What follows is a table of 8 crystals of two elements, each given with its density and formation energy. None of these figures was measured: they come from calculations with PBEsol, carried out in ABINIT 10.8.3.

| crystal | density (g/cm³) | formation energy (eV/atom) |
|---|---|---|
| SnC (wurtzite) | 6.78 | 0.76 |
| SiC (R3m) | 3.23 | -0.27 |
| Ag2Te (I4/mmm) | 7.96 | 0.05 |
| AgSn2 (I4/mmm) | 8.34 | 0.00 |
| TiSe2 (I-42d) | 4.23 | -0.79 |
| SiO2 (Fd-3m) | 1.95 | -2.85 |
| ScAl (CsCl type) | 3.19 | -0.47 |
| CO2 (P3_121) | 3.42 | -0.86 |

As a rule, though not without exceptions, the formation energy rises with the density. One departure from the rule concerns AgSn2 and SnC. Although AgSn2 has the higher density (8.34 g/cm³, compared with 6.78 g/cm³), its formation energy of 0.00 eV/atom is lower than the 0.76 eV/atom of SnC.